We calculated maximum atomic spin moments for 9 crystals that contain palladium. The runs used PBEsol in VASP 6.6.1. Results are in the table. Before these calculations, the structures were relaxed with PBE. Note on the mass column: it is taken from the formula and was not calculated.

```
crystal	max. spin moment of an atom (μB)	mean atomic mass (u)
FePdB2 (I-4m2)	0.9	45.97
In4Co3Ni3AgPd (Pm)	1.5	85.54
Co3Pd (C2/m)	1.8	70.80
Fe3Pd (Cu3Au type)	2.7	68.49
FeCoNiPd (Pmm2)	3.0	69.97
MnFe2Co2NiPdPt (R3m)	3.4	80.59
MnFe2Pd7Pt2 (Pmm2)	3.8	108.48
MnFePd5Pt (Pmmm)	3.8	104.75
Mn2Ag3Pd3 (I4mm)	4.0	94.09
```

Mn2Ag3Pd3 has the largest maximum atomic spin moment in the table, at 4.0 μB. FePdB2 has the smallest, at 0.9 μB. The trend is positive. Crystals whose maximum atomic spin moment is larger usually show a higher mean atomic mass. Compare FeCoNiPd and In4Co3Ni3AgPd. Maximum atomic spin moment: 3.0 μB and 1.5 μB. Mean atomic mass: 69.97 u and 85.54 u. So FeCoNiPd has the larger maximum atomic spin moment but the lower mean atomic mass.